The table lists the densities of states near the Fermi level of 9 crystals that contain rhodium, as calculated at the LDA level with Elk 10.4.9. All structures had been relaxed previously, using PBE. The column for the mean atomic mass is given by the formula and does not depend on the calculations.

```
crystal            DOS within 0.2 eV of the Fermi level (states/eV per atom)  mean atomic mass (u)
SrRh2P2 (I4/mmm)                                                        0.64                 71.08
Co2Rh (CdI2 type)                                                       2.40                 73.59
TiRh (CsCl type)                                                        1.53                 75.39
FeRh (CsCl type)                                                        1.09                 79.38
BaRh2P2 (I4/mmm)                                                        0.69                 81.02
NbRh (P4/mmm)                                                           0.84                 97.91
CoRhBiAs (P3m1)                                                         0.72                111.44
RhW (P4/mmm)                                                            0.49                143.38
RhW (CsCl type)                                                         1.73                143.38
```

The extremes of the density of states near the Fermi level are given by Co2Rh with 2.40 states/eV per atom at the upper end and by RhW (P4/mmm) with 0.49 states/eV per atom at the lower end. No systematic dependence of the mean atomic mass on the density of states near the Fermi level can be discerned from these data.